**Crystals of space group R-3c that contain oxygen and their density, band gap and lattice parameter a**

For 14 crystals of space group R-3c that contain oxygen we calculated the density, band gap and lattice parameter a with r2SCAN in GPAW, and the table collects those values. Unlike the other values, the mean atomic mass doesn't come from a calculation. The formula fixes it.

```
crystal  density (g/cm³)  band gap (eV)  mean atomic mass (u)  a (Å)
AlBiO3              8.71          2.937                    57   5.37
TiBiO3              8.37          0.000                    61   5.74
LiTaO3              7.34          3.754                    47   5.20
LaVO3               6.54          0.000                    48   5.58
Cr2O3               5.21          2.579                    30   4.95
LiNbO3              4.62          2.988                    30   5.20
ZnSiO3              4.40          3.222                    28   5.02
MgGeO3              4.40          3.244                    29   5.13
FeCO3               3.99          0.000                    23   4.71
CaGeO3              3.69          3.510                    32   5.56
MgSiO3              3.16          4.621                    20   5.00
CaSiO3              2.79          4.370                    23   5.41
CaCO3               2.70          5.770                    20   5.01
NaNO3               2.30          3.638                    17   5.08
```

There's a tendency here. Where the mean atomic mass is higher, the lattice parameter a is usually larger as well. Against the trend, Cr2O3 has a higher mean atomic mass than CaSiO3, 30 u against 23 u, and a lattice parameter a that is smaller, 4.95 Å against 5.41 Å. Going by the trend, FeCO3 has the higher mean atomic mass, 23 u against 17 u for NaNO3, so one would expect the usual ordering in lattice parameter a. It does not hold here either, since 4.71 Å for FeCO3 is smaller than 5.08 Å for NaNO3. The lattice parameter a spans from 4.71 Å for FeCO3 up to 5.74 Å for TiBiO3.